Computed density and lattice parameter a in crystals of space group P4_2nm

For 6 crystals of space group P4_2nm I calculated the density and lattice parameter a with PET-OMat-S, using UPET, and the following table sets out the results.

| crystal | density (g/cm³) | a (Å) |
|---|---|---|
| MnO2 | 4.93 | 4.463 |
| CrO2 | 4.66 | 4.475 |
| MgTaNbO6 | 6.15 | 4.792 |
| TaNbZnO6 | 6.72 | 4.819 |
| ZrCuWO6 | 6.63 | 4.859 |
| TaNbGeO6 | 6.39 | 4.896 |

Where the density is higher, the lattice parameter a is mostly larger as well. Compare TaNbZnO6 and TaNbGeO6. The density is 6.72 g/cm³ for TaNbZnO6 and 6.39 g/cm³ for TaNbGeO6, the lattice parameter a 4.819 Å and 4.896 Å. Here the crystal with the higher density has the smaller lattice parameter a, contrary to the trend.

The 3 crystals that contain niobium have a mean density of 6.42 g/cm³, the others one of 5.41 g/cm³. If we sort the table by density, CrO2 comes at one end with 4.66 g/cm³ and TaNbZnO6 at the other with 6.72 g/cm³.